**Calculated values of band gaps: crystals of space group R3m**

Listed here are 10 crystals of space group R3m together with their band gaps, as calculated in VASP 6.6.1 at the HSE06 level. Structural relaxation was carried out separately, with PBEsol, before these values were calculated. The mean atomic mass is not a calculated result but follows directly from the formula.

| crystal | band gap (eV) | mean atomic mass (u) |
|---|---|---|
| YH3C3O6 | 5.712 | 17 |
| ScZnAlO4 | 5.080 | 29 |
| CuAuI2 | 1.511 | 129 |
| Cd4HgSe2S3 | 1.093 | 90 |
| Al8Sb4AsP3 | 1.081 | 54 |
| AlInSbP | 0.888 | 74 |
| MgPb4TeSe4 | 0.734 | 130 |
| Pb7Se3S4 | 0.709 | 130 |
| GePb4TeSe4 | 0.661 | 134 |
| Al2BiAs | 0.338 | 84 |

On the whole, the mean atomic mass tends to be lower where the band gap is larger. Compare CuAuI2 and AlInSbP: the band gap is larger for CuAuI2 (1.511 eV as opposed to 0.888 eV), yet the mean atomic mass of CuAuI2 is higher, at 129 u against 74 u. The same departure is seen for MgPb4TeSe4 relative to Al2BiAs, where MgPb4TeSe4 has the larger band gap (0.734 eV against 0.338 eV) and yet a mean atomic mass that is higher (130 u versus 84 u). YH3C3O6 has the largest band gap in the table, at 5.712 eV, while Al2BiAs has the smallest, at 0.338 eV.